Degree of spin polarisation near the Fermi level and density of states near the Fermi level of crystals of space group P-43m that contain nitrogen

We calculated the degree of spin polarisation near the Fermi level and density of states near the Fermi level of 7 crystals of space group P-43m that contain nitrogen with PBEsol, using GPAW. The table collects the results. Mean atomic mass is given for reference. It is determined by the formula, not computed.

| crystal | mean atomic mass (u) | degree of spin polarisation (%) | DOS within 0.2 eV of the Fermi level (states/eV per atom) |
|---|---|---|---|
| Mg4VN4 | 22.7 | 99.32 | 0.331 |
| Mg4MnN4 | 23.1 | 100.00 | 0.235 |
| Mg4MoN4 | 27.7 | 56.66 | 0.535 |
| Mg4ReN4 | 37.7 | 40.54 | 0.537 |
| Mg4OsN4 | 38.2 | 17.16 | 0.598 |
| VZn4N4 | 40.9 | 71.06 | 0.367 |
| Co4N | 49.9 | 32.74 | 1.110 |

Crystals with a higher density of states near the Fermi level mostly have a lower degree of spin polarisation near the Fermi level. Compare Co4N and Mg4OsN4. The density of states near the Fermi level of Co4N is higher, 1.110 states/eV per atom against 0.598 states/eV per atom, but its degree of spin polarisation near the Fermi level is higher: 32.74 % against 17.16 %. The degree of spin polarisation near the Fermi level ranges from 17.16 % for Mg4OsN4 up to 100.00 % for Mg4MnN4.